Band gaps for a set of crystals of three elements

Here we consider 8 crystals of three elements and report their band gaps, which were calculated at the rVV10 level with Quantum ESPRESSO. All calculations start from crystal structures that were first relaxed with PBE+D3(BJ). The column for mean atomic mass is derived from the chemical formula rather than from the calculations.

| crystal | structure | band gap (eV) | mean atomic mass (u) |
|---|---|---|---|
| HfTiS4 | P3m1 | 0.286 | 59 |
| NbTeSe | P3m1 | 0.000 | 100 |
| W3MoS8 | Imm2 | 0.784 | 75 |
| ZrSnS4 | P2/m | 0.000 | 56 |
| Bi6TeSe5 | P3m1 | 0.000 | 148 |
| MoPI | P-6m2 | 0.000 | 85 |
| HfSnS4 | P3m1 | 0.945 | 71 |
| WSeS | P-6m2 | 0.818 | 98 |

For the 5 entries that contain sulfur, the mean band gap comes to 0.567 eV. The other entries average 0.000 eV. There is no evident connection here between the band gap and the mean atomic mass.